## Table of minimum direct gap and effective hole mass for crystals of three elements

GPAW 26.7.0 was used to calculate the minimum direct gap and effective hole mass of 10 crystals of three elements with LDA, and the results were entered in the table. The crystal structures had been relaxed beforehand with PBE. Unlike the other columns, the mean atomic mass was derived from the formula rather than calculated.

```
crystal   structure  mean atomic mass (u)  minimum direct gap (eV)  hole mass (mₑ)
TiZnO3          R-3                    32                     3.01             1.4
TiSiO4         Pnc2                    23                     2.61             1.4
YAl5N6         P3m1                    26                     2.53             0.9
ZnPb2Cl6     I4/mmm                    77                     2.47             1.3
ScGa5N6        P3m1                    40                     1.98             0.5
ZrGeO4         Cmmm                    38                     1.13             1.7
Sc5Ga2N7       C2/m                    33                     1.00             0.4
Ga5InP6          Cm                    54                     0.91             0.2
ZnGa2Te4        I-4                   102                     0.86             0.2
Al4PN3           Pm                    23                     0.46             0.4
```

Crystals with a larger minimum direct gap tended to have a larger effective hole mass as well. An exception was YAl5N6: its minimum direct gap of 2.53 eV was larger than the 1.13 eV of ZrGeO4, yet its effective hole mass, 0.9 mₑ, was smaller than that of ZrGeO4, 1.7 mₑ. For the 3 crystals that contain oxygen, the mean effective hole mass came to 1.5 mₑ. The remaining crystals averaged 0.6 mₑ.